This brief records the elastic constant C33 and Debye temperature calculated for 13 crystals of space group R-3m. All values came from PBEsol calculations run in VASP 6.6.1.

| crystal | C33 (GPa) | elastic Debye temperature (K) |
|---|---|---|
| LuTeF | 159.1 | 220 |
| GaInAs2 | 92.0 | 233 |
| YTlSe2 | 78.1 | 215 |
| ZrSi5N8 | 501.2 | 1009 |
| HfGe5N8 | 395.2 | 651 |
| Al3GaH12 | 84.0 | 662 |
| Si5SnN8 | 615.2 | 1040 |
| Lu2C | 127.8 | 244 |
| CuRhO2 | 418.4 | 378 |
| CdSnS2 | 94.7 | 266 |
| Tl2BrCl | 25.9 | 111 |
| As | 57.6 | 305 |
| Sr3V2O8 | 220.8 | 395 |

- The highest Debye temperature in the table belonged to Si5SnN8 (1040 K), the lowest to Tl2BrCl (111 K).
- Crystals with a higher Debye temperature mostly had a higher elastic constant C33 as well.
- Al3GaH12 (Debye temperature 662 K, elastic constant C33 84.0 GPa) and LuTeF (Debye temperature 220 K, elastic constant C33 159.1 GPa) did not fit: the crystal with the higher Debye temperature had the lower elastic constant C33.